The table lists density of states near the Fermi level and distance to the site's neighbours for 16 point defects in crystals that contain tellurium. All values were calculated with rVV10 in the unnamed code.

| crystal | crystal structure | defect | DOS within 0.4 eV of the Fermi level (states/eV per atom) | mean distance to neighbours (Å) |
|---|---|---|---|---|
| In2Te3 | R-3m | Ca-doped, cell of 35 atoms | 0.440 | 3.1513 |
| NbWTeSe3 | P3m1 | 11.1% Bi | 0.398 | 3.0913 |
| NbTe2 | CdI2 type | 25% Bi | 0.712 | 3.0504 |
| ScGeSbTe4 | R3m | Mg-doped, cell of 28 atoms | 0.139 | 3.0481 |
| ZrMo3Te8 | Pm | Bi-doped, cell of 24 atoms | 0.554 | 2.9851 |
| HgSnTeSe | Pm | 12.5% As, −1.6% biaxial strain in the (100) plane | 0.383 | 2.9641 |
| MgSiTe3 | R3m | Ge-doped, cell of 35 atoms | 0.573 | 2.9543 |
| Zr3PtTe4S4 | Pm | Cl-doped, cell of 24 atoms | 0.273 | 2.9127 |
| ReMo3Te8 | Pmm2 | 12.5% Sb | 0.540 | 2.7864 |
| NbMoTe4 | P-6m2 | W-doped, cell of 24 atoms | 0.456 | 2.7788 |
| Hf2TeSeS2 | P3m1 | Y-doped, cell of 24 atoms | 0.227 | 2.7706 |
| SiTe2 | CdI2 type | Pt-doped, cell of 27 atoms | 0.456 | 2.7343 |
| Hf3Te2 | I4/mmm | 25% S | 0.545 | 2.7009 |
| V2Mo2Te7Se | P3m1 | 25% Fe | 0.453 | 2.6321 |
| MoTe2 | P2_1/m | 6.25% As | 0.376 | 2.6220 |
| TiWMo2Te8 | Imm2 | As-doped, cell of 24 atoms | 0.419 | 2.5424 |

NbTe2 with 25% Bi has the highest density of states near the Fermi level in the table: 0.712 states/eV per atom. Mg-doped ScGeSbTe4 has the lowest: 0.139 states/eV per atom. No clear trend links the density of states near the Fermi level to the distance to the site's neighbours here.